For 11 crystals that contain bismuth, the table gives minimum direct gaps as calculated with HSE06@PBE in GPAW. Relaxation of the structures was done separately, with PBEsol. The mean atomic mass needs no calculation beyond the formula.

| crystal | mean atomic mass (u) | minimum direct gap (eV) |
|---|---|---|
| K4Ag2BiAs (Amm2) | 82.00 | 1.827 |
| Cs3Bi2Cl9 (P321) | 81.12 | 3.850 |
| NaBiS2 (R-3m) | 74.02 | 2.249 |
| AlBiO3 (R-3c) | 56.79 | 3.688 |
| InBiO3 (R-3) | 74.36 | 2.747 |
| SrCdBiF (P4/nmm) | 107.00 | 1.119 |
| LiNbAlBiO6 (Pm) | 43.18 | 4.787 |
| BiSbSe3 (Pnma) | 113.53 | 1.349 |
| Sr2BiSbO6 (C2/m) | 60.20 | 3.825 |
| Al4GaBi3O12 (R3) | 49.83 | 3.887 |
| LiZr2BiO6 (R3) | 49.44 | 4.405 |

In most cases, the crystals with the higher mean atomic mass have the smaller minimum direct gap. Against this tendency, Cs3Bi2Cl9 has a higher mean atomic mass than NaBiS2 (81.12 u against 74.02 u) and yet a larger minimum direct gap (3.850 eV against 2.249 eV).

For K4Ag2BiAs, mean atomic mass 82.00 u and minimum direct gap 1.827 eV, for Cs3Bi2Cl9, 81.12 u and 3.850 eV: close in mean atomic mass, clearly apart in minimum direct gap. Averaged over the 6 crystals that contain oxygen, the minimum direct gap is 3.890 eV, against 2.079 eV for the others.